**The density of states near the Fermi level, mean nearest-neighbour distance and density of crystals of three elements**

We calculated the density of states near the Fermi level, mean nearest-neighbour distance and density of 7 crystals of three elements with PBEsol in VASP 6.6.1, and the results are listed below.

```
crystal,structure,DOS within 0.2 eV of the Fermi level (states/eV per atom),mean nearest-neighbour distance (Å),density (g/cm³)
BaPtGe,P-6m2,0.9,2.8062,8.740
CoNiMo2,Pmmm,0.8,2.5869,10.190
SrPtAs,P6_3/mmc,0.7,2.7374,8.524
PdTeSe,P3m1,0.4,2.5982,8.094
ZrTiS4,R-3m,0.4,2.4828,4.322
ZrTi3N4,C2/m,0.4,2.0972,6.052
Ge5Sn4C,R3m,0.2,2.4219,5.574
```

Of all the crystals in the table, BaPtGe has the largest mean nearest-neighbour distance at 2.8062 Å, while ZrTi3N4 has the smallest mean nearest-neighbour distance at 2.0972 Å. If you sort the crystals by density of states near the Fermi level, the mean nearest-neighbour distance generally climbs along with it, if not at every single step. Not all crystals follow this pattern. The density of states near the Fermi level is higher for CoNiMo2 (0.8 states/eV per atom) than for SrPtAs (0.7 states/eV per atom), whereas the mean nearest-neighbour distance of CoNiMo2 (2.5869 Å) is smaller than that of SrPtAs (2.7374 Å).